**Calculated volume per atom and basal-plane lattice thermal conductivity at 300 K of crystals that contain cadmium**

Below are calculated volume per atom and basal-plane lattice thermal conductivity at 300 K for 11 crystals that contain cadmium. The values come from r2SCAN calculations run in the unnamed code. The mean atomic mass is not a result of the calculations. It follows from the formula.

```
crystal      structure  volume per atom (Å³)  mean atomic mass (u)  basal-plane lattice thermal conductivity at 300 K (W/(m K))
Cd6SeS5           P3m1                  26.0                 76.14                                                            8
CdGeP2           I-42d                  22.5                 61.75                                                           14
Cd5Te2Se2S         R3m                  30.6                100.73                                                            4
Zn5Cd2Se7          R3m                  24.4                 78.89                                                            7
Zn3Cd3Se2S4       P3m1                  23.5                 68.30                                                            9
ZnCd3S4           P3m1                  23.9                 66.36                                                            8
CdGeAs2          I-42d                  25.3                 83.72                                                            7
Cd5Te4Se           R3m                  33.9                115.14                                                            4
Cd2TeS           P-4m2                  30.0                 96.12                                                            5
CdS           wurtzite                  25.4                 72.23                                                           15
Zn2CdHgTe4         R3m                  31.9                119.27                                                            2
```

- A higher basal-plane lattice thermal conductivity at 300 K mostly goes with a lower mean atomic mass.
- The trend does not hold for CdS compared with ZnCd3S4. With a basal-plane lattice thermal conductivity at 300 K of 15 W/(m K) against 8 W/(m K), CdS still has the higher mean atomic mass, 72.23 u against 66.36 u.
- Splitting the table into the 4 crystals that contain tellurium and the rest gives mean basal-plane lattice thermal conductivities at 300 K of 4 W/(m K) and 10 W/(m K).